This data set lists the change in volume per atom and distance to the site's neighbours of 13 point defects in crystals that contain sulfur, all calculated with PBE+D3(BJ) in GPAW.

```
crystal    crystal structure                                                              defect  change in volume (%)  mean distance to neighbours (Å)
Ga4TeSe2S                R3m                                          Bi-doped, cell of 32 atoms                  2.28                           2.6697
PtSn3S8                 C2/m                                          Sb-doped, cell of 24 atoms                  1.25                           2.9264
TiSeS                   P3m1                                                            16.7% Sb                  1.18                           2.9172
W2SeS3                  P3m1                                                            16.7% Cl                  1.00                           2.5822
Ga4Se3S                 P3m1  Bi-doped, +2% biaxial strain in the (0001) plane, cell of 32 atoms                  0.91                           2.6987
Zr2HfSeS5               P3m1                                          Bi-doped, cell of 36 atoms                  0.50                           3.1109
Ga4Te2SeS               P3m1                                                            6.25% Hg                  0.45                           2.6163
Mo2Se3S                 P3m1                                          Nb-doped, cell of 24 atoms                  0.41                           2.5517
HfSnS4                  P3m1                                                            11.1% Sb                  0.10                           2.6133
ZrWSe2S2                P3m1                                                              25% Cl                 −0.11                           2.6109
Ta2WMoS8                Pmm2                                                            6.25% Cl                 −0.12                           2.4971
WMo2SeS5                P3m1                                           V-doped, cell of 36 atoms                 −1.14                           2.3593
MoSeS                  P-6m2                                                             12.5% N                 −1.52                           2.0133
```

The distance to the site's neighbours ranges from 2.0133 Å for MoSeS with 12.5% N up to 3.1109 Å for Bi-doped Zr2HfSeS5. As a rule, though not without exceptions, the crystals whose change in volume per atom is larger are also those whose distance to the site's neighbours is larger. Set against Bi-doped Zr2HfSeS5, Bi-doped Ga4TeSe2S breaks the pattern: with 2.28 % its change in volume per atom is larger than the 0.50 % of Bi-doped Zr2HfSeS5, but with 2.6697 Å its distance to the site's neighbours is smaller than the 3.1109 Å of Bi-doped Zr2HfSeS5. The same kind of departure appears when W2SeS3 with 16.7% Cl is compared with Ga4Te2SeS with 6.25% Hg. The change in volume per atom of W2SeS3 with 16.7% Cl is larger, at 1.00 % versus 0.45 %, while its distance to the site's neighbours is smaller, at 2.5822 Å versus 2.6163 Å.